## Table of crystals that contain arsenic with their Young's modulus and entropy at 298 K

The table lists the Young's modulus and entropy at 298 K of 13 crystals that contain arsenic, calculated with PBEsol in Quantum ESPRESSO 7.5.

| crystal | Young's modulus (GPa) | entropy at 298 K (J/(K·mol of atoms)) |
|---|---|---|
| NbAs (WC type) | 265.73 | 27.27 |
| Sc4AsP3 (Pm-3m) | 158.96 | 24.53 |
| NiAs (NiAs type) | 141.50 | 33.21 |
| Al2AsP (R3m) | 108.64 | 24.11 |
| Al2AsP (P3m1) | 105.19 | 24.68 |
| GaAlAs2 (P-4m2) | 103.57 | 30.36 |
| GaAl3As4 (P-4m2) | 101.98 | 29.01 |
| InAs (rock salt) | 76.69 | 44.53 |
| SrCd2As2 (P-3m1) | 75.84 | 41.96 |
| In2AsP (I-42d) | 75.25 | 35.88 |
| In2AsP (P3m1) | 73.47 | 35.92 |
| BaMg2SbAs (C2/m) | 72.57 | 36.95 |
| Mg6SbAs3 (Cm) | 56.28 | 33.79 |

The lowest Young's modulus belongs to Mg6SbAs3 (56.28 GPa), the highest Young's modulus to NbAs (265.73 GPa). In most cases, a crystal with a higher entropy at 298 K shows a lower Young's modulus. Compare InAs with Mg6SbAs3: the entropy at 298 K is 44.53 J/(K·mol of atoms) for InAs and 33.79 J/(K·mol of atoms) for Mg6SbAs3, while the Young's modulus is 76.69 GPa and 56.28 GPa. So the crystal with the higher entropy at 298 K here has the higher Young's modulus. Another exception comes from NbAs and Al2AsP (R3m). The entropy at 298 K of NbAs is higher (27.27 J/(K·mol of atoms) versus 24.11 J/(K·mol of atoms)), yet NbAs has a higher Young's modulus than Al2AsP (R3m), with 265.73 GPa compared with 108.64 GPa. Although the entropy at 298 K of NiAs (33.21 J/(K·mol of atoms)) almost equals that of Mg6SbAs3 (33.79 J/(K·mol of atoms)), their Young's moduli differ clearly: 141.50 GPa against 56.28 GPa.